The table lists the volume per atom, bulk modulus, Poisson's ratio and transverse speed of sound of 10 crystals of three elements, calculated with PET-OMat-S in UPET 0.3.1.

```
crystal,structure,volume per atom (Å³),bulk modulus (GPa),Poisson's ratio,transverse speed of sound (km/s)
CeCoRu,Imma,16.397,128.78,0.455,1.1
Si9Ge3N16,P1,11.167,201.62,0.253,5.7
ThRu2Si2,I4/mmm,17.402,161.67,0.272,3.1
BaRuO3,cubic perovskite,13.287,150.78,0.298,3.1
Sc4Al3N7,C2/m,10.300,206.00,0.207,6.0
MoTeO6,P4/mmm,13.903,178.77,0.202,5.3
CaClF,P4/nmm,17.671,49.09,0.292,2.8
Hf3PtSi4,Pm,16.977,135.04,0.337,2.2
TaNb3Co8,R3m,12.641,206.67,0.269,3.3
Ti4CS,I-4m2,15.370,122.90,0.334,3.3
```

- On the whole, the volume per atom is smaller where the transverse speed of sound is higher, although the tendency is not strict.
- An exception is seen for ThRu2Si2 and CeCoRu: ThRu2Si2 has the higher transverse speed of sound of the two (3.1 km/s against 1.1 km/s), yet its volume per atom is larger (17.402 Å³ against 16.397 Å³).
- The volume per atom is largest for CaClF, with 17.671 Å³, and smallest for Sc4Al3N7, with 10.300 Å³.